Point defects in crystals that contain sulfur: change in volume per atom and distance to the site's neighbours

The change in volume per atom and distance to the site's neighbours of 9 point defects in crystals that contain sulfur were obtained from PET-OMAD-S calculations run in UPET, and the results are tabulated here.

```
crystal      crystal structure                                                            defect  change in volume (%)  mean distance to neighbours (Å)
AlPbS2F                 P4/mmm                                                             25% O                −0.047                           1.7832
Cu3SbS4                  I-42m                                                           12.5% N                −6.046                           1.9598
CuInS2                   I-42d                                        Rh-doped, cell of 32 atoms                −2.435                           2.2852
NbCu3S4                  P-43m                                                           6.25% P                −0.010                           2.3241
TlNi2S2                 I4/mmm                                        Se-doped, cell of 25 atoms                 1.020                           2.3716
TaCu3S4                  P-43m                                                          16.7% Zn                 0.483                           2.3870
TiS                  NiAs type                                        Se-doped, cell of 36 atoms                 0.936                           2.5323
Ta2Ag2Te3S3               Amm2                                                          16.7% As                 0.820                           2.6794
Ge2TeS                      Cm  I-doped, −2% biaxial strain in the (100) plane, cell of 36 atoms                 1.902                           2.9471
```

The largest change in volume per atom in the table, 1.902 %, was found for I-doped Ge2TeS. The smallest, −6.046 %, was found for Cu3SbS4 with 12.5% N. Where the distance to the site's neighbours was larger, the change in volume per atom was usually larger too. One counterexample was Ta2Ag2Te3S3 with 16.7% As, whose distance to the site's neighbours of 2.6794 Å was larger than that of Se-doped TlNi2S2, at 2.3716 Å. Its change in volume per atom, 0.820 %, was nevertheless smaller than the 1.020 % found for Se-doped TlNi2S2. Splitting the table into the 4 crystals that contain copper and the rest gave mean changes in volume per atom of −2.002 % and 0.926 %.